Computed density and volume per atom across crystals with the fcc structure

This table brings together the density and volume per atom of 7 crystals with the fcc structure. The numbers come from calculations with PBE+SOC in the unnamed code.

| crystal | density (g/cm³) | volume per atom (Å³) |
|---|---|---|
| Ir | 21.98 | 14.5 |
| Re | 20.57 | 15.0 |
| W | 18.51 | 16.5 |
| Bi | 10.56 | 32.9 |
| Sb | 7.33 | 27.6 |
| Zn | 7.18 | 15.1 |
| Ba | 3.59 | 63.6 |

At the top of the range, the volume per atom of Ba is largest, at 63.6 Å³. At the bottom sits Ir, with 14.5 Å³. The volume per atom and the density pull in opposite directions. A larger volume per atom usually means a lower density.

An exception to this trend shows up with Bi and Zn. Although Bi has the larger volume per atom of the two (32.9 Å³ against 15.1 Å³), its density is higher, at 10.56 g/cm³ against 7.18 g/cm³. The mean atomic mass of Bi is 209 u, compared with 65 u for Zn. That heavier average is why Bi ends up denser, despite its larger volume per atom. A nearly equal volume per atom, 15.0 Å³ for Re and 15.1 Å³ for Zn, does not mean a similar density: here it is 20.57 g/cm³ against 7.18 g/cm³.